# Crystals of two elements: mean nearest-neighbour distance, maximum zone-centre phonon frequency without LO shift and density

Below are 11 crystals of two elements. Their mean nearest-neighbour distance, maximum zone-centre phonon frequency without LO shift and density were calculated with GFN1-xTB. The program was tblite 0.8.0. Note the difference between the columns. The mean atomic mass follows from the formula, not from the calculations.

| crystal | mean nearest-neighbour distance (Å) | max. phonon at Γ, no LO shift (cm⁻¹) | density (g/cm³) | mean atomic mass (u) |
|---|---|---|---|---|
| GeC11 (P-6m2) | 1.555 | 2217.2 | 2.679 | 17.1 |
| LiC6 (P6/mmm) | 1.568 | 1395.9 | 2.201 | 11.3 |
| SiGe3 (P-6m2) | 2.479 | 371.3 | 4.306 | 61.5 |
| Ti2N (rutile) | 2.012 | 358.1 | 4.924 | 36.6 |
| Ge7Sn5 (R3) | 2.523 | 259.0 | 5.643 | 91.8 |
| Ge4Sn (I-4m2) | 2.540 | 238.3 | 5.266 | 81.8 |
| GaAs (wurtzite) | 2.498 | 216.4 | 4.990 | 72.3 |
| AlPd7 (Fm-3m) | 2.793 | 212.3 | 10.400 | 96.5 |
| TiSe (WC type) | 2.645 | 203.8 | 5.859 | 63.4 |
| Ru11Mo (R32) | 2.681 | 193.4 | 11.528 | 100.6 |
| NiRu7 (Im-3m) | 2.673 | 128.8 | 10.817 | 95.8 |

No crystal in the table has a maximum zone-centre phonon frequency without LO shift above that of GeC11, which is 2217.2 cm⁻¹. No crystal has one below that of NiRu7, which is 128.8 cm⁻¹. Crystals with a higher maximum zone-centre phonon frequency without LO shift mostly have a lower density. An exception is Ge7Sn5. Its maximum zone-centre phonon frequency without LO shift of 259.0 cm⁻¹ is higher than the 216.4 cm⁻¹ of GaAs. Its density of 5.643 g/cm³ is higher than the 4.990 g/cm³ of GaAs. GaAs (216.4 cm⁻¹) and AlPd7 (212.3 cm⁻¹) are close in maximum zone-centre phonon frequency without LO shift. In density they are far apart, at 4.990 g/cm³ and 10.400 g/cm³.